For 10 films with (110) faces, electron affinity and band gap were calculated with r2SCAN using GPAW. The results are given below. The geometries were taken from a previous relaxation with PBE.

| crystal | crystal structure | film | electron affinity (eV) | band gap (eV) |
|---|---|---|---|---|
| BeS(110) | zinc blende | 8.6 Å | 3.63 | 3.203 |
| CsH(110) | CsCl type | 21.8 Å | 0.38 | 2.623 |
| AlAs(110) | zinc blende | 12.2 Å | 4.25 | 1.385 |
| CsI(110) | CsCl type | 6.6 Å | 1.11 | 4.152 |
| GaAs(110) | zinc blende | 16.3 Å | 4.06 | 1.126 |
| ScAl2GaN4(110) | P4mm | 4.3 Å | 2.91 | 1.414 |
| SiSe2(110) | I-42d | 8.0 Å | 4.31 | 2.151 |
| SiC(110) | zinc blende | 10.8 Å, H-capped | 3.07 | 2.209 |
| GaP(110) | zinc blende | 5.8 Å | 4.93 | 0.753 |
| InP(110) | zinc blende | 10.5 Å | 4.04 | 1.373 |

The band gap ranges from 0.753 eV for GaP(110) to 4.152 eV for CsI(110). The data show a tendency for electron affinity to decrease as band gap increases: entries with a larger band gap mostly have a smaller electron affinity.

The tendency does not hold for SiSe2(110) compared with InP(110). With band gap values of 2.151 eV and 1.373 eV, their electron affinities are 4.31 eV and 4.04 eV, so the electron affinity of SiSe2(110) is larger. A second exception is BeS(110) against ScAl2GaN4(110): the band gap of BeS(110) is larger (3.203 eV against 1.414 eV), yet its electron affinity is larger (3.63 eV against 2.91 eV). The mean band gap is 1.098 eV among the 3 crystals that contain gallium and 2.442 eV among the rest.